# Band gap and effective electron mass of crystals of three elements

The entries in the table are the band gap and effective electron mass of 10 crystals of three elements, computed with r2SCAN+D3(BJ) in GPAW. Before these calculations, the structures were relaxed with a different method, PBEsol. Unlike the other columns, the mean atomic mass needs no calculation. It is fixed by the formula alone.

| crystal | structure | mean atomic mass (u) | band gap (eV) | electron mass (mₑ) |
|---|---|---|---|---|
| In3AsP2 | Imm2 | 80 | 0.728 | 0.05 |
| Na6BiP | P-6m2 | 47 | 0.367 | 0.07 |
| CuAg2Br3 | P-3m1 | 86 | 0.660 | 0.21 |
| LiAlTe2 | I-42d | 72 | 2.715 | 0.38 |
| CaBe2As2 | P-3m1 | 42 | 0.958 | 0.39 |
| CaBe2P2 | P-3m1 | 24 | 0.994 | 0.42 |
| LiGaTe2 | I-42d | 83 | 2.044 | 0.51 |
| LiAlO2 | R-3m | 16 | 7.395 | 0.52 |
| BaSrCl4 | P4/mmm | 61 | 5.639 | 0.72 |
| Li2CO3 | C2/m | 12 | 5.167 | 1.73 |

Crystals with a larger band gap tend to have a larger effective electron mass as well, although the trend is not without exceptions. The trend does not hold for LiAlTe2 and CaBe2P2. With 2.715 eV, LiAlTe2 has the larger band gap (against 0.994 eV for CaBe2P2), but its effective electron mass is smaller: 0.38 mₑ against 0.42 mₑ. Another case of this kind is LiAlO2 compared with Li2CO3. Although the band gap of LiAlO2 (7.395 eV) is larger than that of Li2CO3 (5.167 eV), the effective electron mass of LiAlO2 (0.52 mₑ) is smaller than that of Li2CO3 (1.73 mₑ). The 4 crystals that contain lithium have a mean effective electron mass of 0.79 mₑ, compared with 0.31 mₑ for the rest. The effective electron mass ranges from 0.05 mₑ for In3AsP2 to 1.73 mₑ for Li2CO3.